Using Quantum ESPRESSO at the LDA level, we calculated the minimum direct gaps of 9 crystals of space group Pm. The values are listed below. Each crystal structure was first relaxed with PBE, and the calculations were then performed on the relaxed structures. The mean atomic mass is not a result of the calculations. It follows directly from the chemical formula.

| crystal | mean atomic mass (u) | minimum direct gap (eV) |
|---|---|---|
| AlBP2 | 24.93 | 0.5 |
| ScAl2GaN4 | 28.08 | 3.2 |
| ZrSi2N4 | 29.06 | 2.2 |
| LiAgCO3 | 29.14 | 2.4 |
| Al3GaP2N2 | 30.08 | 0.7 |
| Mg2AlGaIn2O8 | 35.92 | 2.2 |
| TaVO5 | 44.56 | 1.3 |
| AlGa3In4N8 | 50.47 | 0.4 |
| TaNbO5 | 50.55 | 2.4 |

Knowing the mean atomic mass of a crystal in this table tells us little about its minimum direct gap. The minimum direct gap ranges from 0.4 eV for AlGa3In4N8 to 3.2 eV for ScAl2GaN4.